## Band gaps of crystals that contain zinc

The rows hold 15 crystals that contain zinc. Their band gaps are calculated values, obtained with GLLB-SC in GPAW. PBEsol was used for the relaxation that preceded these calculations. Mean atomic masses follow from the formulas. They are not results of the calculations.

\begin{tabular}{lrrr}
\hline
crystal & structure & band gap (eV) & mean atomic mass (u) \\
\hline
ZnSO4 & I-4 & 8.2 & 27 \\
BaZnTeSe & R3m & 2.1 & 102 \\
ZnCd3S4 & Cm & 2.6 & 66 \\
V2ZnO6 & C2/m & 3.5 & 29 \\
BaZnCl2F2 & R-3m & 7.0 & 52 \\
Zn2Pb2SeS3 & P3m1 & 1.9 & 90 \\
Mg3Zn2CdTe6 & P31m & 2.3 & 90 \\
Zn2Cd2TeSe2S & P3 & 1.9 & 84 \\
Mg3Zn6Cd3Se11S & P31m & 2.0 & 71 \\
Zn3PbTe2Se2 & Cm & 1.4 & 102 \\
ZnSiS3 & Cc & 4.4 & 38 \\
Mg3ZnSi4N8 & P1 & 6.0 & 23 \\
BaZnAsF & P4/nmm & 0.5 & 74 \\
MgZnO2 & R3m & 3.9 & 30 \\
Zn3CdTeS3 & R3m & 0.8 & 67 \\
\hline
\end{tabular}

The band gap ranges from 0.5 eV for BaZnAsF to 8.2 eV for ZnSO4. Sort the rows by mean atomic mass, and the band gap mostly falls. Compare BaZnTeSe with Zn3CdTeS3. The mean atomic mass is 102 u for BaZnTeSe and 67 u for Zn3CdTeS3. The band gap is 2.1 eV and 0.8 eV. So BaZnTeSe has the higher mean atomic mass and yet the larger band gap. Averaged over the 3 crystals that contain oxygen, the band gap is 5.2 eV. Over all other crystals it is 2.7 eV.